Crystals of two elements: maximum atomic spin moment and density of states near the Fermi level

Calculated maximum atomic spin moment and density of states near the Fermi level are given for 20 crystals of two elements, using PBEsol as implemented in SIESTA 5.4.2. The mean atomic mass is not a calculated result but follows from the formula.

```
crystal             max. spin moment of an atom (μB)  DOS within 0.2 eV of the Fermi level (states/eV per atom)  mean atomic mass (u)
InNi3 (Cu3Au type)                               0.1                                                      1.354                  72.7
TiAg3 (P6_3/mmc)                                 0.7                                                      1.048                  92.9
La2Co3 (Cmce)                                    0.7                                                      0.936                  90.9
NiPt (Pmmn)                                      0.8                                                      1.500                 126.9
Co5Pd2 (C2/m)                                    1.8                                                      1.030                  72.5
CoRh (C2/m)                                      1.5                                                      1.628                  80.9
MnAu5 (Cmmm)                                     4.2                                                      0.368                 173.3
CrP (zinc blende)                                2.3                                                      0.535                  41.5
Ti3Ga (Fm-3m)                                    1.0                                                      1.208                  53.3
CoAg (R-3m)                                      1.7                                                      1.103                  83.4
CrAu7 (Fm-3m)                                    3.8                                                      0.295                 178.8
Fe3Ni (C2/m)                                     2.5                                                      1.093                  56.6
MnAg3 (Cmmm)                                     4.1                                                      0.470                  94.6
MnFe5 (P2/m)                                     2.2                                                      0.986                  55.7
MnAs (zinc blende)                               3.6                                                      0.793                  64.9
Fe3N (P6_322)                                    2.0                                                      0.765                  45.4
FeCo7 (P4/mmm)                                   2.5                                                      1.046                  58.5
LaCo5 (P6/mmm)                                   1.4                                                      1.558                  72.3
FeNi (WC type)                                   2.4                                                      0.854                  57.3
Co3Cu (P-6m2)                                    1.5                                                      0.987                  60.1
```

We find the lowest density of states near the Fermi level for CrAu7, 0.295 states/eV per atom, and the highest for CoRh, 1.628 states/eV per atom. A larger maximum atomic spin moment mostly goes with a lower density of states near the Fermi level, though not in every case. An exception is CoAg, whose maximum atomic spin moment of 1.7 μB exceeds that of La2Co3 (0.7 μB), yet whose density of states near the Fermi level (1.103 states/eV per atom) is higher than that of La2Co3 (0.936 states/eV per atom).